## Computed density and lattice parameter a for crystals with the rock-salt structure that contain selenium

Listed below are density and lattice parameter a of 8 crystals with the rock-salt structure that contain selenium. Every value was calculated with SCAN using VASP.

```
crystal  density (g/cm³)   a (Å)
PbSe                8.17  6.1490
ZnSe                6.41  5.3070
InSe                6.40  5.8587
LaSe                6.39  6.0950
SnSe                6.07  6.0014
SrSe                4.49  6.2678
MgSe                4.23  5.4562
CaSe                3.79  5.9330
```

With 6.2678 Å, SrSe has the largest lattice parameter a in the table, while ZnSe has the smallest, 5.3070 Å. Comparing the density with the lattice parameter a row by row gives no clear pattern. Replacing one element by the next heavier member of its group, as in MgSe 5.4562 Å, CaSe 5.9330 Å, SrSe 6.2678 Å, raises the lattice parameter a at every step.